Computed effective hole mass and band gap for crystals of space group Cm

The following table holds 12 crystals of space group Cm together with their effective hole mass and band gap, all calculated by me with GLLB-SC in GPAW 26.7.0. The geometries come from a prior relaxation with r2SCAN+D3(BJ).

```json
[
  {"crystal": "Ga2TeSe", "hole mass (mₑ)": 0.46, "band gap (eV)": 1.8},
  {"crystal": "WMoSe3S", "hole mass (mₑ)": 0.96, "band gap (eV)": 1.4},
  {"crystal": "W3SeS5", "hole mass (mₑ)": 0.73, "band gap (eV)": 1.6},
  {"crystal": "Bi3SbTe5S", "hole mass (mₑ)": 0.16, "band gap (eV)": 0.7},
  {"crystal": "W2TeSe2S", "hole mass (mₑ)": 0.98, "band gap (eV)": 1.3},
  {"crystal": "W2MoSeS5", "hole mass (mₑ)": 0.76, "band gap (eV)": 1.5},
  {"crystal": "TiPt2Se4S2", "hole mass (mₑ)": 0.81, "band gap (eV)": 0.8},
  {"crystal": "Ga8TeSe6S", "hole mass (mₑ)": 0.34, "band gap (eV)": 1.6},
  {"crystal": "BiSb3Se6", "hole mass (mₑ)": 0.27, "band gap (eV)": 0.5},
  {"crystal": "Ga4TeSe3", "hole mass (mₑ)": 0.31, "band gap (eV)": 1.4},
  {"crystal": "Bi3SbS6", "hole mass (mₑ)": 0.87, "band gap (eV)": 1.8},
  {"crystal": "WMo3Se2S6", "hole mass (mₑ)": 0.83, "band gap (eV)": 1.3}
]
```

Knowing the effective hole mass of a crystal in this table tells me little about its band gap. Averaged over the 5 crystals that contain tungsten, the effective hole mass is 0.85 mₑ. The remaining crystals average 0.46 mₑ. The effective hole mass ranges from 0.16 mₑ for Bi3SbTe5S up to 0.98 mₑ for W2TeSe2S.